## Table of minimum direct gaps for crystals that contain silicon

For 13 crystals that contain silicon I ran WC calculations in FLEUR to get the minimum direct gaps. The values are in the table. The structures are not relaxed at this level. I took them from a PBE relaxation done beforehand. The mean atomic mass is fixed by the formula, so it is not part of the calculated results.

| crystal | structure | minimum direct gap (eV) | mean atomic mass (u) |
|---|---|---|---|
| SiPbC2 | P3m1 | 0.6 | 64.83 |
| HfSi3C4 | P3m1 | 0.9 | 38.85 |
| Si5SnC6 | P31m | 2.4 | 27.60 |
| SnSiO4 | Cmmm | 1.7 | 35.13 |
| Si2PbC3 | P3m1 | 1.1 | 49.90 |
| Si3SnO8 | P2/m | 2.7 | 27.58 |
| MgSiSb2 | I-42d | 0.8 | 73.98 |
| SiO2 | Fd-3m | 5.5 | 20.03 |
| Si3N4 | I-43d | 4.1 | 20.04 |
| SiGeSn2O8 | Immm | 1.1 | 38.84 |
| Si3GeO8 | P2/m | 3.5 | 23.74 |
| Si2GeSnO8 | P2/m | 2.1 | 31.29 |
| Mg4SiSnO8 | F-43m | 3.0 | 26.57 |

The minimum direct gap runs from 0.6 eV for SiPbC2 up to 5.5 eV for SiO2. The mean atomic mass and the minimum direct gap tend to move in opposite directions in this table, although a few rows break the pattern. Si2PbC3 and HfSi3C4 do not fit the trend: mean atomic mass 49.90 u against 38.85 u, yet minimum direct gap 1.1 eV against 0.9 eV, so the minimum direct gap of Si2PbC3 is larger. I split the table: the 4 crystals that contain carbon average 1.2 eV in minimum direct gap, the remaining ones 2.7 eV. These calculations don't tell me whether all of these crystals can actually be made. Some exist only on paper.